Here we summarize AM05 calculations in ABINIT 10.8.3 of the band gaps for 8 crystals that contain titanium. Before these calculations, all structures had been relaxed with PBEsol. Unlike the other columns, the mean atomic mass is taken from the formula rather than calculated. Whether all of these crystals can actually be made is not something these calculations tell us. Some exist only on paper.

```
crystal              band gap (eV)  mean atomic mass (u)
TiSiO4 (F-43m)               4.147                    23
TiO2 (P3_121)                3.439                    27
KScTi2O6 (P4/mmm)            1.859                    28
Mg2ZrTiO6 (Fm-3m)            1.239                    28
Ti2O3 (R-3c)                 0.000                    29
SrTiN2 (P4/nmm)              0.701                    41
Ti2TaNbV4Si8 (Amm2)          0.000                    50
KTiSe2 (R3m)                 0.000                    61
```

In general, crystals with a higher mean atomic mass have a smaller band gap, although the relation is only approximate. Compare SrTiN2 and Ti2O3. The mean atomic mass is higher for SrTiN2 (41 u against 29 u), but the band gap of SrTiN2 is larger (0.701 eV against 0.000 eV), contrary to the trend. Averaged over the 5 crystals that contain oxygen, the band gap is 2.137 eV. For the rest of the table it is 0.234 eV.